**Computed densities of states near the Fermi level: crystals that contain arsenic**

Using VASP 6.6.1 with SCAN, we computed densities of states near the Fermi level for 12 crystals that contain arsenic. The values follow. The geometries come from an earlier PBE relaxation. The mean atomic mass is not a calculated result but follows from the formula.

| crystal | DOS within 0.2 eV of the Fermi level (states/eV per atom) | mean atomic mass (u) |
|---|---|---|
| Ta4AsBr (P4mm) | 0.6 | 146.4 |
| Re5As4 (I4/m) | 0.6 | 136.7 |
| Ta5As4 (I4/m) | 0.3 | 133.8 |
| SrAu2As2 (P4/nmm) | 0.4 | 126.3 |
| TaNbAsP (P3m1) | 0.2 | 94.9 |
| SrRu2As2 (I4/mmm) | 0.3 | 87.9 |
| SrCo2As2 (I4/mmm) | 0.9 | 71.1 |
| GaInAsN (P3m1) | 0.3 | 68.4 |
| TiAs (zinc blende) | 0.9 | 61.4 |
| TiAs (rock salt) | 0.8 | 61.4 |
| Ga3AsN2 (I-4m2) | 0.1 | 52.0 |
| Ti2Ni2As3F3 (R3) | 0.7 | 49.5 |

The mean atomic mass and the density of states near the Fermi level show no clear relation in this table. Averaged over the 3 crystals that contain titanium, the density of states near the Fermi level is 0.8 states/eV per atom. For the rest it is 0.4 states/eV per atom.